### Calculated effective hole mass and mean nearest-neighbour distance for crystals that contain indium

The table below lists the effective hole mass and mean nearest-neighbour distance of 16 crystals that contain indium, calculated with PBEsol in VASP 6.6.1.

| crystal | structure | hole mass (mₑ) | mean nearest-neighbour distance (Å) |
|---|---|---|---|
| In3AsP2 | Cmc2_1 | 0.1 | 2.559 |
| AlGa4InAs5P | Cm | 0.1 | 2.435 |
| AlIn2As2P | Imm2 | 0.1 | 2.475 |
| Al3InSb4 | P-43m | 0.1 | 2.694 |
| NbInPt | half-Heusler | 0.2 | 2.683 |
| AlGa3In2P6 | Cm | 0.3 | 2.385 |
| Y2Sc2InN5 | R-3m | 0.4 | 2.314 |
| YSc3AlInN6 | Pmm2 | 0.4 | 2.221 |
| InAlN2 | Pca2_1 | 0.6 | 1.954 |
| In2Au2S3O3 | C2 | 0.8 | 2.085 |
| ScAlGa4In2O12 | P1 | 0.9 | 1.888 |
| ScInCd3O6 | R3m | 1.1 | 2.155 |
| ScInB2O6 | R-3 | 1.5 | 1.536 |
| YGaIn4N6 | P3 | 2.1 | 2.081 |
| Li7InO4 | C2/m | 3.5 | 1.859 |
| Mg3AlInO6 | R3m | 3.5 | 1.947 |

As a rule, though with exceptions, a crystal whose mean nearest-neighbour distance is larger has a smaller effective hole mass. Among the crystals that break the pattern are ScInCd3O6 and InAlN2, where a larger mean nearest-neighbour distance for ScInCd3O6 (2.155 Å against 1.954 Å) goes with a larger effective hole mass (1.1 mₑ against 0.6 mₑ).

The largest mean nearest-neighbour distance in the set belongs to Al3InSb4 (2.694 Å), and the smallest belongs to ScInB2O6 (1.536 Å). Although InAlN2 and Mg3AlInO6 are almost equal in mean nearest-neighbour distance (1.954 Å and 1.947 Å), they differ markedly in effective hole mass (0.6 mₑ and 3.5 mₑ).

These results say nothing about whether each crystal can be made, and some of the structures exist only on paper.